## Table of distance to the site's neighbours, change in volume per atom and gap between filled and empty levels for point defects in crystals that contain selenium

We calculate the distance to the site's neighbours, change in volume per atom and gap between filled and empty levels of 9 point defects in crystals that contain selenium. We use HSE06 and run the calculations in the unnamed plane-wave code. The table below shows the results.

```
crystal     crystal structure                      defect  mean distance to neighbours (Å)  change in volume (%)  gap between filled and empty levels (eV)
PbSe                rock salt  Mg-doped, cell of 32 atoms                           2.8880                −1.744                                      0.76
CdSe                 wurtzite  Sb-doped, cell of 36 atoms                           2.8607                 1.568                                      0.00
BaAgSeF                P4/nmm  Rb-doped, cell of 32 atoms                           2.8206                 1.403                                      0.00
Cu3PSe4                Pmn2_1                    16.7% Hg                           2.7097                 5.392                                      0.00
GaCuSe2                 I-42d                      25% Cd                           2.6459                 6.685                                      0.00
MnGa2Se4                  I-4  Cr-doped, cell of 35 atoms                           2.5446                 0.257                                      1.92
In5AgSe4S4              P-42m  Zr-doped, cell of 28 atoms                           2.4930                 1.472                                      0.00
MgSe                 wurtzite                     6.25% S                           2.4750                −0.945                                      3.65
InHgPSe                   R3m                      25% Ga                           2.4479                −2.934                                      0.62
```

The table shows a trend. The change in volume per atom is usually smaller in crystals whose gap between filled and empty levels is larger. An exception is Cr-doped MnGa2Se4 against InHgPSe with 25% Ga: Cr-doped MnGa2Se4 has the larger gap between filled and empty levels of the two (1.92 eV against 0.62 eV), yet its change in volume per atom of 0.257 % is larger than that of InHgPSe with 25% Ga (−2.934 %). At the top of the change in volume per atom scale stands GaCuSe2 with 25% Cd, with 6.685 %. At the bottom stands InHgPSe with 25% Ga, with −2.934 %.